The following table gives calculated values of lattice parameter a and lattice parameter b for 8 crystals of space group P2/m that contain tellurium. All values were obtained with LDA in VASP.

| crystal | a (Å) | b (Å) |
|---|---|---|
| ReMoTe2C2 | 5.55 | 3.151 |
| FeRuTe4 | 5.21 | 3.900 |
| AsPTe3 | 6.86 | 3.947 |
| Sb4Te3S3 | 6.82 | 4.066 |
| ScSbTe3 | 7.21 | 4.112 |
| Bi4Te3S3 | 7.07 | 4.159 |
| BiSbTe3 | 7.48 | 4.307 |
| Pb3TeSe2 | 7.55 | 4.365 |

The table shows a broad tendency for the lattice parameter a to follow the lattice parameter b: where the lattice parameter b is larger, the lattice parameter a is usually larger too. FeRuTe4 departs from this trend. Its lattice parameter b is larger than that of ReMoTe2C2 (3.900 Å against 3.151 Å), yet its lattice parameter a is smaller (5.21 Å against 5.55 Å).